Table of volume per atom, formation energy and density: crystals of space group P4/mmm

For 16 crystals of space group P4/mmm, the table shows volume per atom, formation energy and density. These are results of PBEsol calculations run in VASP 6.6.1. The mean atomic mass comes from the formula, not from the calculations.

```
crystal     volume per atom (Å³)  formation energy (eV/atom)  density (g/cm³)  mean atomic mass (u)
Hf2Fe4SnC                  12.69                        0.30             11.6                  88.9
Al7Pb                      18.37                        0.14              4.5                  49.5
Nb2CoCu                    14.38                        0.09              8.9                  77.1
MnFe3                      10.74                        0.04              8.6                  55.6
MnAlRu6                    13.13                        0.03             10.9                  86.0
Fe5Co4Pd                   11.42                       -0.01              9.0                  62.1
Al8NiCuMo2                 17.16                       -0.23              4.3                  44.2
PdIrSi2                    13.48                       -0.34             10.9                  88.7
Sc2CoSn                    18.33                       -0.49              6.1                  66.9
Mg4As2Se                   22.60                       -0.51              3.4                  46.6
Lu6AlGaC2                  20.44                       -0.54              9.5                 117.1
MgGeTeSe                   23.40                       -0.58              5.4                  75.9
Cs2GaAgCl6                 26.53                       -1.37              4.1                  65.6
Mg2Cd2SO3                  13.48                       -1.47              5.4                  44.2
NbSF2                      19.19                       -2.06              3.5                  40.7
BaNb2SnO6                  13.30                       -2.51              6.7                  53.8
```

The smallest volume per atom is that of MnFe3, 10.74 Å³. The largest is that of Cs2GaAgCl6, 26.53 Å³. Broadly, as the density rises here, the volume per atom falls.

One exception: Lu6AlGaC2 has a higher density than Mg2Cd2SO3, 9.5 g/cm³ against 5.4 g/cm³, but a larger volume per atom, 20.44 Å³ against 13.48 Å³. Mean atomic mass explains it. For Lu6AlGaC2 it is 117.1 u, for Mg2Cd2SO3 only 44.2 u. Since density is this mass divided by the volume per atom, Lu6AlGaC2 ends up denser even with its larger volume per atom. Mean volume per atom: 11.62 Å³ for the 3 crystals that contain iron, 17.98 Å³ for the rest.